The rows hold 20 lithium interstitials in crystals that contain oxygen. Their maximum shift of a host atom and defect formation energy are calculated values, obtained with PET-OMat-S in UPET.

| crystal | crystal structure | defect | max. shift of a host atom (Å) | defect formation energy (eV) |
|---|---|---|---|---|
| ZrHfO4 | I4_1/a | Li interstitial, cell of 25 atoms | 0.24 | 1.26 |
| Al3GaO6 | R3 | Li interstitial, cell of 41 atoms | 0.23 | 0.57 |
| BaSrTi2O6 | P4mm | Li interstitial, cell of 31 atoms | 0.45 | 0.54 |
| MgCO3 | R-3c | Li interstitial, cell of 41 atoms | 0.30 | 0.49 |
| SrCaTi2O6 | I-42m | Li interstitial, cell of 41 atoms | 0.54 | 0.35 |
| GaBO3 | R-3c | Li interstitial, cell of 41 atoms | 0.34 | 0.25 |
| ZrO2 | P2_1/c | Li interstitial, cell of 25 atoms | 0.18 | 0.21 |
| ScAlBi2O6 | R3 | Li interstitial, cell of 41 atoms | 0.45 | 0.05 |
| Zn2GeO4 | I-42d | Li interstitial, cell of 29 atoms | 0.25 | 0.02 |
| SiO2 | P3_121 | Li interstitial, cell of 28 atoms | 0.19 | -0.37 |
| ZnO | zinc blende | Li interstitial, cell of 33 atoms | 0.15 | -0.39 |
| ScInSi2O7 | C2 | Li interstitial, cell of 34 atoms | 0.53 | -0.48 |
| TiO2 | P2_1/c | Li interstitial, cell of 25 atoms | 0.21 | -0.53 |
| La2Ti2O7 | Fd-3m | Li interstitial, cell of 45 atoms | 0.20 | -0.78 |
| TiPbBi2O6 | R3 | Li interstitial, cell of 31 atoms | 0.64 | -1.05 |
| ZnSnO3 | R32 | Li interstitial, cell of 41 atoms | 0.52 | -1.16 |
| Li2TaNbO6 | R3 | Li interstitial, cell of 41 atoms | 0.46 | -1.30 |
| CaCdO2 | P-4m2 | Li interstitial, cell of 33 atoms | 0.23 | -1.48 |
| In2CuO4 | spinel | Li interstitial, cell of 29 atoms | 0.60 | -2.63 |
| KLiBi2O6 | R3 | Li interstitial, cell of 31 atoms | 0.30 | -3.24 |

The maximum shift of a host atom of the Li interstitial in TiPbBi2O6 is the largest here, at 0.64 Å. That of the Li interstitial in ZnO is the smallest, at 0.15 Å. In this table the defect formation energy neither rises nor falls with the maximum shift of a host atom in any clear way. The energies are for neutral defects, with atoms exchanged with the pure elements.